### Entropy at 298 K, heat capacity at 300 K and Poisson's ratio of crystals of space group Immm from calculation

The table below gives the entropy at 298 K, heat capacity at 300 K and Poisson's ratio for 11 crystals of space group Immm. All values were obtained from PET-OMAD-S calculations carried out in UPET.

```
crystal   entropy at 298 K (J/(K·mol of atoms))  isobaric heat capacity at 300 K (J/(K·mol of atoms))  Poisson's ratio
Si3GeO8                                    9.85                                                  15.1           0.2190
SiSn3O8                                   16.41                                                  18.1           0.3008
Hf2TiC3                                   18.72                                                  18.9           0.2180
Li9Bi2Sb                                  29.89                                                  23.5           0.2203
VPd2                                      31.20                                                  23.9           0.3165
Mg5Se4S                                   32.64                                                  24.1           0.2249
NbPd2                                     33.86                                                  24.3           0.3219
TaPd2                                     36.07                                                  24.4           0.3368
Ca2MgPd2                                  36.95                                                  24.2           0.3034
Ca2AgPd2                                  40.18                                                  24.5           0.3410
Ca2CdPd2                                  40.39                                                  24.5           0.3264
```

For the majority of entries, a crystal whose Poisson's ratio is higher than that of another also has a higher heat capacity at 300 K. For SiSn3O8 and Li9Bi2Sb the trend is reversed: SiSn3O8 has the higher Poisson's ratio of the two (0.3008 against 0.2203), while its heat capacity at 300 K is lower (18.1 J/(K·mol of atoms) against 23.5 J/(K·mol of atoms)). A mean Poisson's ratio of 0.3243 is found for the 6 crystals that contain palladium, and one of 0.2366 for all others.